For 8 crystals of four elements, the table gives the band gaps as calculated with r2SCAN+rVV10 in VASP. The geometries come from an earlier relaxation with rev-vdW-DF2. The mean atomic mass is not a result of the calculations but follows directly from the formula.

```
crystal      structure  mean atomic mass (u)  band gap (eV)
ScGeSb3Te7        P3m1                   115            0.4
NbMoTe2Se2       P-6m2                   100            0.0
Ge2BiSbTe5         R3m                   124            0.3
W2Mo2TeSe7        P3m1                   103            0.7
VReSe2S2         P-6m2                    77            0.0
ScNbPb2O6         Pmm2                    65            2.7
NbMo3Te6Se2         Cm                   109            0.0
VGeSnC             R3m                    64            0.0
```

Between mean atomic mass and band gap, the values in the table reveal no clear connection. Similar mean atomic masses, 65 u and 64 u, go with clearly different band gaps in ScNbPb2O6 and VGeSnC: 2.7 eV and 0.0 eV.